The table below lists the work function, surface energy and density of states near the Fermi level of 9 films with (010) faces. All values were calculated with PBEsol in VASP.

| crystal | crystal structure | film | work function (eV) | surface energy (J/m²) | DOS within 0.2 eV of the Fermi level (states/eV per atom) |
|---|---|---|---|---|---|
| NbW(010) | Cmme | 4.5 Å | 4.588 | 2.970 | 1.24 |
| Al5FeCu4(010) | C2/m | 6.0 Å | 4.679 | 1.636 | 0.54 |
| SrPb(010) | Cmcm | 6.1 Å | 2.318 | 0.364 | 0.43 |
| WMo2Si6(010) | Immm | 7.8 Å | 4.504 | 2.650 | 0.53 |
| TiW3(010) | Cmmm | 6.7 Å | 4.875 | 3.258 | 1.13 |
| TaW(010) | Cmm2 | 6.9 Å | 4.917 | 3.130 | 0.94 |
| ZrGe2(010) | Cmcm | 22.3 Å | 4.283 | 1.444 | 0.30 |
| Fe2SiGe(010) | Pmn2_1 | 16.5 Å | 4.826 | 2.272 | 0.78 |
| TaWSi4(010) | Cmmm | 16.0 Å | 4.336 | 2.485 | 0.36 |

As a rule, a higher density of states near the Fermi level goes with a larger work function, though the rule need not hold for every pair. The tendency does not hold for NbW(010) and TaW(010). Although the density of states near the Fermi level is higher for NbW(010), at 1.24 states/eV per atom compared with 0.94 states/eV per atom, its work function of 4.588 eV is smaller than the 4.917 eV of TaW(010).